Calculated minimum optical phonon frequency and volume per atom for crystals that contain tin

So what we're looking at is minimum optical phonon frequency and volume per atom for 9 crystals that contain tin, all calculated with PET-OMAD-S in UPET 0.3.1.

```
crystal             min. optical phonon at Γ (cm⁻¹)  volume per atom (Å³)
In2Au3Sn (C2/m)                              -27.81                20.786
AuSn3 (Cu3Au type)                           -26.20                23.669
Sn6Te3Se2S (C2/m)                             18.57                28.089
MgSn2SeS2 (I4/mmm)                            27.61                22.774
GeSn2C2 (R3m)                                 28.97                17.015
Ge11Sn (P3m1)                                 31.97                23.746
Si5Sn3 (Pmm2)                                 46.22                24.863
GeSn (NiAs type)                              67.24                23.583
Mg2SnS3 (P-3m1)                               79.11                19.537
```

Among these crystals, Mg2SnS3 has the highest minimum optical phonon frequency, 79.11 cm⁻¹, while In2Au3Sn has the lowest, -27.81 cm⁻¹. If you try to match volume per atom against minimum optical phonon frequency, nothing systematic comes out here. For AuSn3 and GeSn the volume per atom hardly differs (23.669 Å³ and 23.583 Å³), while the minimum optical phonon frequency clearly does (-26.20 cm⁻¹ and 67.24 cm⁻¹).

So how do we read the negative entries? They are imaginary frequencies written with a minus sign, and any imaginary frequency means the structure is unstable in this form.